The effective hole mass and band gap of crystals that contain selenium

In this section we look at 7 crystals that contain selenium, whose effective hole mass and band gap were calculated with rev-vdW-DF2 in CP2K and are given in the table below. All crystal structures had first been relaxed with PBE, and the calculations were then carried out on those structures. We should add that the mean atomic mass does not come from the calculations, since it is fixed by the chemical formula alone.

| crystal | hole mass (mₑ) | band gap (eV) | mean atomic mass (u) |
|---|---|---|---|
| Pb4Te2SeS (Pmm2) | 0.11 | 0.365 | 149.4 |
| GePb3Te2SeS (Pmm2) | 0.21 | 0.496 | 132.6 |
| AgAuSe (Cmme) | 0.62 | 1.338 | 127.9 |
| NaAuSe (Cmme) | 1.00 | 1.737 | 99.6 |
| Zn4Te3Se (P-43m) | 0.16 | 0.796 | 90.4 |
| KSbSe2 (P2/c) | 1.35 | 1.026 | 79.7 |
| Zn4TeSe3 (P-43m) | 0.17 | 0.799 | 78.3 |

Of the crystals in the table, KSbSe2 has the largest effective hole mass, 1.35 mₑ, and Pb4Te2SeS the smallest, 0.11 mₑ. The table suggests that the band gap generally follows the effective hole mass: crystals whose effective hole mass is larger mostly have a band gap that is larger too. Looking closely, GePb3Te2SeS and Zn4Te3Se do not fit the pattern. The effective hole mass is 0.21 mₑ for GePb3Te2SeS and 0.16 mₑ for Zn4Te3Se, while the band gap is 0.496 eV for GePb3Te2SeS and 0.796 eV for Zn4Te3Se, so the band gap of GePb3Te2SeS is smaller. For the 4 crystals that contain tellurium, the mean effective hole mass is 0.16 mₑ, and for all the others it is 0.99 mₑ.